For 18 crystals of space group Pm that contain arsenic I computed the Young's modulus, bulk modulus and mean nearest-neighbour distance with PET-OMAD-S in UPET. The table gives the results. Only the mean atomic mass is not a calculated quantity here, since it follows from the formula.

```
crystal          Young's modulus (GPa)  bulk modulus (GPa)  mean nearest-neighbour distance (Å)  mean atomic mass (u)
KLaAl2As2                        33.40                  24                               2.7423                  63.6
RbLaAl2As2                       36.72                  26                               2.7645                  71.4
NaLaAl2As2                       49.20                  44                               2.6765                  61.0
AlGaIn2Sb3As                     59.39                  48                               2.6316                  95.8
AlIn5Sb4AsN                      53.79                  49                               2.5052                  98.1
Al3InSb3As                       67.83                  50                               2.5941                  79.5
Al2Ga2In4Sb3As5                  60.95                  52                               2.5615                  87.0
Ga3InSbAs2P                      79.37                  59                               2.4609                  78.3
Al3InAs4                         82.83                  63                               2.4736                  61.9
Al2GaIn2As3P2                    83.11                  65                               2.4425                  64.0
Al2Ga6Sb2AsP5                    92.05                  68                               2.3946                  59.1
GaAl3As4                         90.53                  69                               2.4546                  56.3
Al8As7P                          94.07                  69                               2.4350                  48.2
In4B2AsP5                       106.22                  81                               2.2359                  59.2
Al2In3AsPN3                      91.93                  88                               2.1246                  54.6
Nb2SbAsO10                      120.88                  93                               1.8860                  38.7
Sc2V2AlGaAs2                    152.21                 115                               2.5519                  54.8
TaNb3BiAsP2                     195.08                 161                               2.5718                 100.7
```

Of all entries, TaNb3BiAsP2 shows the highest Young's modulus, at 195.08 GPa, while the lowest Young's modulus belongs to KLaAl2As2, at 33.40 GPa. In general, where the Young's modulus is higher, the bulk modulus tends to be higher too. One exception is Al8As7P: its Young's modulus is higher than that of Al2In3AsPN3 (94.07 GPa against 91.93 GPa), yet its bulk modulus is lower (69 GPa against 88 GPa). The mean Young's modulus is 39.77 GPa for the 3 crystals that contain lanthanum and 95.35 GPa for the remaining ones. Calculations of this kind leave open whether all of these crystals can be made. Some have only been proposed on paper.